### Calculated formation energy, band gap, density and maximum zone-centre phonon frequency without LO shift of crystals of space group R3m that contain sulfur

This table contains 6 crystals of space group R3m that contain sulfur. Their formation energy, band gap, density and maximum zone-centre phonon frequency without LO shift were not taken from experiment but calculated with PBEsol in VASP.

```
crystal,formation energy (eV/atom),band gap (eV),density (g/cm³),"max. phonon at Γ, no LO shift (cm⁻¹)"
In2CS,0.2554,0.00,5.52,528
CuSiSbS,-0.1588,0.16,4.77,528
GePbSeS,-0.3746,0.17,6.86,200
AgGaS2,-0.3738,0.59,5.41,370
Mg2Cd2HgS5,-0.8429,0.87,4.38,367
Be4CdS5,-0.9103,1.85,3.20,648
```

At the upper end of the range of band gap lies Be4CdS5 with 1.85 eV. At the lower end lies In2CS with 0.00 eV. A tendency is seen for the band gap to be smaller where the formation energy is higher. One deviation is found for AgGaS2 and GePbSeS. The formation energy is -0.3738 eV/atom for AgGaS2 and -0.3746 eV/atom for GePbSeS, while the band gap is 0.59 eV and 0.17 eV, so the band gap of AgGaS2 is larger despite its higher formation energy.

It is not shown by calculations of this type that all of these crystals can be made. Some have so far only been described on paper.